# Computed density of states near the Fermi level, volume per atom and density for crystals of space group P-6m2 that contain carbon

I calculated the density of states near the Fermi level, volume per atom and density of 6 crystals of space group P-6m2 that contain carbon with optB88-vdW, running CP2K, and set out the values in the table below. The mean atomic mass is derived from the formula of each crystal and not from the calculations.

| crystal | DOS within 0.2 eV of the Fermi level (states/eV per atom) | mean atomic mass (u) | volume per atom (Å³) | density (g/cm³) |
|---|---|---|---|---|
| TaWCN | 0.179 | 98 | 10.8 | 15.04 |
| NbCrAlC | 0.696 | 46 | 13.1 | 5.84 |
| TaNbCN | 0.513 | 75 | 11.3 | 11.00 |
| Ta2CN | 0.517 | 97 | 11.2 | 14.40 |
| TaNbC2 | 0.400 | 74 | 11.3 | 10.96 |
| HfWC2 | 0.322 | 97 | 13.3 | 12.10 |

Of the crystals in the table, TaWCN has the highest density, 15.04 g/cm³, and NbCrAlC the lowest, 5.84 g/cm³. Looking down the table, I see that the crystals with a higher density mostly show a higher mean atomic mass too. The 3 crystals that contain niobium have a mean density of 9.27 g/cm³, the others one of 13.85 g/cm³.